### Poisson's ratio and Debye temperature of crystals that contain nitrogen

The following table brings together 15 crystals that contain nitrogen, with Poisson's ratio and Debye temperature for each, as calculated with PET-OMAD-S in the program UPET.

| crystal | Poisson's ratio | elastic Debye temperature (K) |
|---|---|---|
| HfN (zinc blende) | 0.3299 | 355 |
| CdGeN2 (R-3m) | 0.3245 | 451 |
| ScAl2N3 (I-4m2) | 0.3212 | 678 |
| Hf2TiMoN4 (R3m) | 0.3054 | 483 |
| ScAlGa2N4 (P3m1) | 0.3027 | 596 |
| Ga3P2N (P3m1) | 0.2830 | 418 |
| ZrHf2TaN4 (R-3m) | 0.2766 | 484 |
| ScAlIn2N4 (Cmmm) | 0.2700 | 599 |
| ZrHf3Ta2N6 (C2) | 0.2672 | 490 |
| Ta5NbC3N3 (Amm2) | 0.2641 | 511 |
| Ta3VC2N2 (P3m1) | 0.2537 | 556 |
| TiMo3N4 (P-6m2) | 0.2350 | 763 |
| Zr3Ti3C2N4 (Pmm2) | 0.2342 | 738 |
| YSc2AlN4 (R3m) | 0.2340 | 753 |
| Sc2AlBN4 (P4/mmm) | 0.1909 | 950 |

In most cases, the crystals with the higher Poisson's ratio turn out to be the ones with the lower Debye temperature. ScAl2N3 and ZrHf3Ta2N6 go against the tendency: ScAl2N3 has the higher Poisson's ratio of the two (0.3212 against 0.2672), while its Debye temperature is higher (678 K against 490 K). Sc2AlBN4 has the lowest Poisson's ratio in the table (0.1909), and HfN the highest (0.3299).